PBE+D3(BJ) calculations in VASP give the distance to the site's neighbours and change in volume per atom shown below for 14 point defects in crystals that contain tungsten.

| crystal | crystal structure | defect | mean distance to neighbours (Å) | change in volume (%) |
|---|---|---|---|---|
| W4TeSe7 | Pm | 25% Bi | 2.94 | 10.423 |
| WMoTe2S2 | P3m1 | 25% Sb | 2.82 | 3.253 |
| TaWSe4 | P-6m2 | 6.25% Bi | 3.00 | 2.209 |
| NbW3S8 | Pmm2 | Br-doped, cell of 24 atoms | 2.60 | 1.332 |
| WMoSeS3 | P3m1 | Ta-doped, cell of 36 atoms | 2.49 | 0.508 |
| TaWS4 | P-6m2 | Nb-doped, +1% biaxial strain in the (0001) plane, cell of 24 atoms | 2.46 | −0.087 |
| NbWTe2S2 | P3m1 | 25% Bi | 3.10 | −0.438 |
| WS2 | P6_3/mmc | As-doped, +3% biaxial strain in the (0001) plane, cell of 24 atoms | 2.55 | −0.625 |
| WMoSe4 | P-6m2 | 25% Cl | 2.58 | −0.723 |
| WSe2 | P6_3/mmc | 12.5% Ta, +0.8% biaxial strain in the (0001) plane | 2.56 | −0.755 |
| NbW2MoS8 | Cm | 6.25% P | 2.42 | −0.809 |
| CrWSe2S2 | P3m1 | As-doped, −2% biaxial strain in the (0001) plane, cell of 24 atoms | 2.42 | −0.968 |
| W3MoSe3S5 | Cm | 20% P | 2.43 | −1.116 |
| WMo3Se4S4 | R3m | P-doped, cell of 24 atoms | 2.42 | −2.099 |

Of all entries, W4TeSe7 with 25% Bi has the largest change in volume per atom, at 10.423 %, and P-doped WMo3Se4S4 the smallest, at −2.099 %. Broadly, a crystal with a larger distance to the site's neighbours also has a larger change in volume per atom. Compared with WMoTe2S2 with 25% Sb, NbWTe2S2 with 25% Bi has a larger distance to the site's neighbours (3.10 Å, 2.82 Å) and still a smaller change in volume per atom (−0.438 %, 3.253 %). The 3 crystals that contain tellurium have a mean change in volume per atom of 4.413 %, the others one of −0.285 %.